Below are the volume per atom, formation energy and band gap of 13 crystals of space group P2_1/c that contain sulfur. These were computed, not measured. We used PBE as run in VASP. No calculation was needed for the mean atomic mass. The formula fixed it.

| crystal | volume per atom (Å³) | mean atomic mass (u) | formation energy (eV/atom) | band gap (eV) |
|---|---|---|---|---|
| Li2SO4 | 12.1 | 15.71 | −1.936 | 6.09 |
| SiS2O6 | 12.7 | 20.91 | −1.535 | 5.21 |
| GeS2O6 | 13.7 | 25.86 | −1.219 | 3.00 |
| Na2ZnS2 | 21.7 | 35.10 | −0.988 | 2.30 |
| MgBeS4 | 16.6 | 26.93 | −0.636 | 2.06 |
| SnPS3 | 24.3 | 49.17 | −0.355 | 1.77 |
| BaPbS2 | 31.5 | 102.16 | −1.340 | 1.63 |
| BaSnS2 | 30.3 | 80.04 | −1.317 | 1.62 |
| WS3 | 28.3 | 70.00 | −0.326 | 0.84 |
| HfSnS4 | 22.8 | 70.91 | −0.803 | 0.26 |
| FeTeS | 17.3 | 71.83 | −0.078 | 0.00 |
| ZnCuS4 | 17.2 | 42.86 | −0.219 | 0.00 |
| CuAgS2 | 19.7 | 58.88 | −0.056 | 0.00 |

Of all the crystals, BaPbS2 reached the largest volume per atom: 31.5 Å³. Li2SO4 had the smallest volume per atom: 12.1 Å³. A higher mean atomic mass generally went with a larger volume per atom. This was a tendency, not a strict rule. An exception appeared with FeTeS. Its mean atomic mass of 71.83 u exceeded the 49.17 u of SnPS3. Its volume per atom of 17.3 Å³ was nonetheless smaller than that of SnPS3, which was 24.3 Å³. The 3 crystals that contain oxygen had a mean volume per atom of 12.8 Å³. The others averaged 23.0 Å³.